I calculated the minimum direct gaps of 10 crystals that contain niobium with revPBE. The program used was GPAW. The results are collected in the table. The atomic positions and cells were relaxed with PBE beforehand. The calculations did not produce the mean atomic mass. It was worked out from the formula. Not every crystal here has been made. Some exist only on paper. The calculations do not tell us which ones can be made.

\begin{tabular}{lrrr}
\hline
crystal & structure & mean atomic mass (u) & minimum direct gap (eV) \\
\hline
Li2NbSbO6 & R3 & 32 & 3.08 \\
TaNbV2O10 & Pm & 38 & 1.73 \\
Li2TaNbO6 & C2 & 38 & 3.94 \\
K2NbSbO6 & Fm-3m & 39 & 2.11 \\
YNbO4 & P2\_1 & 41 & 3.14 \\
Li2NbBiO6 & R3 & 41 & 1.57 \\
Li2NbBiO6 & Amm2 & 41 & 0.52 \\
NbN & I4\_1md & 53 & 0.66 \\
NbAlCd2S6 & R3 & 54 & 1.09 \\
TaNbAg2O6 & C2 & 59 & 1.56 \\
\hline
\end{tabular}

Most crystals with a larger minimum direct gap show a lower mean atomic mass. This does not have to hold for every pair. Comparing YNbO4 and TaNbV2O10 shows an exception. The minimum direct gap is larger for YNbO4 (3.14 eV) than for TaNbV2O10 (1.73 eV). The mean atomic mass, however, is higher for YNbO4 (41 u) than for TaNbV2O10 (38 u). The minimum direct gap of Li2NbBiO6 (R3) (1.57 eV) is almost equal to that of TaNbAg2O6 (1.56 eV). Yet the mean atomic mass differs clearly, with 41 u for Li2NbBiO6 (R3) and 59 u for TaNbAg2O6.